## Results for point defects in crystals that contain potassium: maximum atomic spin moment and gap between filled and empty levels

We calculated maximum atomic spin moment and gap between filled and empty levels for 10 point defects in crystals that contain potassium. The method was LDA and the program was SIESTA 5.4.2. The results are collected in the table below. A different method, r2SCAN, was used to relax the structures first.

```
crystal,crystal structure,defect,max. spin moment of an atom (μB),gap between filled and empty levels (eV)
K2SeS2,Cmc2_1,"P-doped, cell of 30 atoms",0.445,0.36
KNiF3,cubic perovskite,"Tl-doped, cell of 30 atoms",1.427,0.84
K3NbO8,I-42m,16.7% Ca,0.355,0.00
RbKIBr,P4/mmm,"Se-doped, cell of 32 atoms",0.803,0.00
K2Te,antifluorite,"Sb-doped, cell of 24 atoms",0.717,0.00
K3I2Cl,P-3m1,"Te-doped, cell of 24 atoms",0.797,0.00
KFeCl4,P2_1/c,"O interstitial, cell of 25 atoms",3.769,0.71
K5SnAs3,P2_1/c,"As vacancy (6-fold site), cell of 35 atoms",0.150,0.03
KBr,CsCl type,"H interstitial, cell of 33 atoms",0.597,1.14
KH,rock salt,"H vacancy, cell of 31 atoms",0.123,0.13
```

Knowing the gap between filled and empty levels of a crystal here tells us little about its maximum atomic spin moment. The two are not clearly related.